## Mean nearest-neighbour distance and surface energy of films that contain lutetium

Mean nearest-neighbour distance and surface energy, calculated with PET-OMat-S in UPET, for 17 films that contain lutetium. Values are below.

```
crystal	crystal structure	film	mean nearest-neighbour distance (Å)	surface energy (J/m²)
LuBi(001)	rock salt	15.3 Å	3.079	0.45
LuAu(110)	CsCl type	12.3 Å	2.956	0.96
Lu2Pd2Pb(100)	P4/mbm	11.5 Å	2.872	0.96
LuAl3(0001)	P6_3/mmc	9.2 Å	2.853	1.01
Lu2InPd2(100)	P4/mbm	11.4 Å	2.835	1.17
LuSe(110)	rock salt	15.9 Å	2.800	0.59
LuZnInNi(110)	F-43m	6.9 Å	2.707	0.94
LuSi2(11-20)	P6/mmm	4.1 Å	2.625	0.88
Lu2S3(0001)	R-3c	12.0 Å	2.616	0.27
LuRuS2(11-20)	R-3m	3.9 Å	2.423	0.70
LuYN2(110)	P4/mmm	9.5 Å	2.314	1.08
La3LuO6(11-20)	P3m1	3.9 Å	2.186	0.81
LaLuO3(001)	Pnma	5.8 Å	2.177	1.12
LuCrO3(100)	Pnma	5.5 Å	1.975	1.59
LuVO4(110)	I4_1/amd	9.9 Å	1.818	0.76
Lu2Si2O7(110)	C2/m	5.3 Å	1.734	1.07
LuPO4(110)	I4_1/amd	9.6 Å	1.667	0.90
```

LuBi(001) has the largest mean nearest-neighbour distance in the table, 3.079 Å. LuPO4(110) has the smallest, 1.667 Å. Mean nearest-neighbour distance shows no clear dependence on surface energy in these rows. Similar surface energy, different mean nearest-neighbour distance: LuYN2(110) (1.08 J/m², 2.314 Å) and Lu2Si2O7(110) (1.07 J/m², 1.734 Å).